The values in the table are the basal-plane phonon-limited resistivity at 300 K, electron mean free path at 300 K and Fermi velocity of 14 crystals that contain palladium, each calculated with PBEsol in the unnamed plane-wave code.

| crystal | structure | basal-plane phonon-limited resistivity at 300 K (μΩ cm) | electron mean free path at 300 K (nm) | mean Fermi velocity (×10⁵ m/s) |
|---|---|---|---|---|
| Au3Pd | I4/mmm | 2.1 | 49.8 | 9.2 |
| Cu3Pd | I4/mmm | 2.3 | 41.4 | 7.8 |
| LiPd | WC type | 2.8 | 32.2 | 7.5 |
| CuPd2 | I4/mmm | 5.8 | 17.1 | 3.1 |
| PdPtSn2 | P-3m1 | 6.9 | 12.3 | 9.0 |
| PdRu | P4/nmm | 7.3 | 7.5 | 4.6 |
| AuPd3 | I4/mmm | 9.1 | 12.3 | 2.5 |
| InCuPd2 | P3m1 | 9.4 | 11.2 | 5.5 |
| PdPt3 | I4/mmm | 10.1 | 5.4 | 3.3 |
| NbPd3 | I4/mmm | 10.9 | 12.1 | 4.6 |
| CuPd3 | I4/mmm | 11.8 | 9.9 | 2.4 |
| AuPdSnSb | P3m1 | 12.8 | 8.4 | 8.7 |
| Hf2Pd | I4/mmm | 15.2 | 8.8 | 4.9 |
| Pd3Pt | P-6m2 | 15.7 | 3.6 | 2.5 |

At one end of the range was Pd3Pt, with a basal-plane phonon-limited resistivity at 300 K of 15.7 μΩ cm. At the other was Au3Pd, with 2.1 μΩ cm. Crystals with a higher basal-plane phonon-limited resistivity at 300 K mostly had a shorter electron mean free path at 300 K. Not every pair followed this tendency. NbPd3 had the higher basal-plane phonon-limited resistivity at 300 K (10.9 μΩ cm against 7.3 μΩ cm for PdRu), yet its electron mean free path at 300 K was longer: 12.1 nm against 7.5 nm. Hf2Pd and PdPt3 likewise went against the trend. With 15.2 μΩ cm, Hf2Pd had a higher basal-plane phonon-limited resistivity at 300 K than PdPt3 with 10.1 μΩ cm, while the electron mean free path at 300 K of Hf2Pd, 8.8 nm, was longer than that of PdPt3, 5.4 nm.